### Calculated formation energy and net spin moment per atom for crystals that contain germanium

For 15 crystals that contain germanium, formation energy and net spin moment per atom as calculated with LDA using VASP.

| crystal | formation energy (eV/atom) | net moment per atom (μB) |
|---|---|---|
| FeSiGe (I4/mmm) | -0.356 | 0.0 |
| La4Mn3Co5Ge4 (R3m) | -0.331 | 0.4 |
| Mn2Co4GeSb (R-3m) | -0.095 | 1.3 |
| CoNiGe2 (P4/mmm) | -0.129 | 0.0 |
| NdAlGe (I4_1md) | -0.614 | 1.2 |
| SmAlGe (I4_1md) | -0.646 | 1.9 |
| CoRuSiGe (Pmn2_1) | -0.433 | 0.1 |
| MnFe3Ge8 (C222) | -0.175 | 0.3 |
| Cu2GeSnO6 (R3) | -1.425 | 0.2 |
| Mn6ZnGeC2 (P4/mmm) | -0.071 | 0.7 |
| Mn2Al2GePb (P4mm) | 0.046 | 0.5 |
| MnPdGe (P-62m) | -0.182 | 1.1 |
| V4Co7Ge6 (Im-3m) | -0.306 | 0.3 |
| CrGa4Fe2WGe4 (I-42m) | -0.056 | 0.4 |
| La4Mn7CoGe4 (R3m) | -0.217 | 0.2 |

In this table, net spin moment per atom does not follow formation energy in any clear way. Crystals that contain aluminium (3 of them) average 1.2 μB in net spin moment per atom, against 0.4 μB for the others.